# Calculated elastic constant C11, lattice parameter c and longitudinal speed of sound of crystals with the wurtzite structure

All values in the table were calculated with PET-OMAD-S+D3(BJ) in UPET and give the elastic constant C11, lattice parameter c and longitudinal speed of sound of 6 crystals with the wurtzite structure.

```
crystal  C11 (GPa)  c (Å)  longitudinal speed of sound (km/s)
AlP            146  6.289                                 7.6
ZnO            199  5.186                                 5.8
AlAs           119  6.526                                 5.5
InN            209  5.685                                 5.4
AlSb            95  7.066                                 4.6
InAs            92  6.990                                 4.0
```

In general, the longitudinal speed of sound is lower for crystals whose lattice parameter c is larger. AlP runs against this tendency: its lattice parameter c is larger than that of ZnO (6.289 Å vs. 5.186 Å), but its longitudinal speed of sound is higher (7.6 km/s vs. 5.8 km/s). Going down the group in AlP 7.6 km/s, AlAs 5.5 km/s, AlSb 4.6 km/s, with only one element replaced, the longitudinal speed of sound decreases throughout. AlP has the highest longitudinal speed of sound in the table (7.6 km/s), and InAs has the lowest longitudinal speed of sound (4.0 km/s).